We list 8 crystals that contain sulfur in the table below. Each row shows the band gap and density of one crystal. These values were computed with PBEsol in GPAW. With PBEsol, calculated band gaps usually fall below the measured values. The calculations do not settle whether all of these crystals can be made. Some of them are purely hypothetical.

```
crystal        structure  band gap (eV)  density (g/cm³)
Na3PS4           P-42_1c          2.086            2.275
Li2MgSnSe2S2          Pc          2.079            3.303
Cs6Cu2SO           P-3m1          1.704            3.569
Mg2ZnCdS3O            Pm          1.215            3.605
ZrHf3Si4Se2S2       I4mm          0.000            7.782
TaSnS2          P6_3/mmc          0.000            7.416
MnS2                Pa-3          0.000            4.891
HgSnS2            P4/mmm          0.000            7.312
```

As a rule, a higher density goes with a smaller band gap in this table. ZrHf3Si4Se2S2 has the highest density in the table, at 7.782 g/cm³. Na3PS4 has the lowest, at 2.275 g/cm³.